## Table of formation energy, volume per atom, minimum direct gap and density for crystals of space group I-4m2

This entry collects formation energy, volume per atom, minimum direct gap and density for 10 crystals of space group I-4m2. The values come from PBE+D3 calculations carried out in CP2K 2026.2.

| crystal | formation energy (eV/atom) | volume per atom (Å³) | minimum direct gap (eV) | density (g/cm³) |
|---|---|---|---|---|
| MgZn2Te3 | -0.5583 | 30.478 | 1.473 | 4.884 |
| AlIn2P3 | -0.3787 | 24.064 | 1.203 | 4.020 |
| MgCd2Te3 | -0.5545 | 34.864 | 1.187 | 5.016 |
| Al3Ga4As6P | -0.4465 | 22.982 | 0.920 | 4.337 |
| GaIn2P3 | -0.3056 | 24.176 | 0.664 | 4.491 |
| Al3Ga4SbAs6 | -0.3666 | 24.281 | 0.612 | 4.548 |
| Al2GaP2N | -0.6359 | 16.449 | 0.378 | 3.359 |
| In2BP3 | 0.0160 | 20.523 | 0.318 | 4.496 |
| Al2InP2N | -0.4976 | 17.841 | 0.283 | 3.796 |
| Zn2HgTe2Se | -0.4528 | 28.806 | 0.150 | 6.394 |

Crystals with a larger volume per atom generally have a higher density as well, though not without exception. The tendency does not hold for AlIn2P3 and In2BP3. Although AlIn2P3 has a larger volume per atom (24.064 Å³, against 20.523 Å³ for In2BP3), its density of 4.020 g/cm³ is lower than the 4.496 g/cm³ of In2BP3. The density follows from the mean atomic mass over the volume per atom. For mass in u and volume in Å³, the factor 1.6605 converts the result to g/cm³.